This data set contains 11 crystals of 5 elements. For each, UPET 0.3.1 with PET-MAD-S 1.6 provides the calculated volume per atom and formation energy.

| crystal | volume per atom (Å³) | formation energy (eV/atom) |
|---|---|---|
| CsRbScTlCl6 (F-43m) | 33.5 | -2.17 |
| Na2Li2AgBr2Cl3 (Imm2) | 21.6 | -1.70 |
| ZnCd3TeSe2S (Pm) | 27.7 | -0.74 |
| Al5In2SbAsP5 (Cm) | 23.4 | -0.53 |
| In2Cu2Te2SeS (P1) | 26.3 | -0.47 |
| Zn4SiGeSn2N8 (P1) | 12.1 | -0.40 |
| AlGaIn2SbAs3 (Pmm2) | 27.0 | -0.38 |
| AlGaIn4Sb3As3 (Cm) | 29.6 | -0.29 |
| BaNaGa2InP4 (P-42m) | 26.7 | -0.28 |
| Ag2HgSiTeSe3 (Cm) | 27.1 | -0.27 |
| HfTiWMoSi4 (Pmm2) | 15.4 | -0.25 |

The formation energy and the volume per atom show no clear relation in this table. HfTiWMoSi4 has the highest formation energy in the table, at -0.25 eV/atom, and CsRbScTlCl6 has the lowest, at -2.17 eV/atom.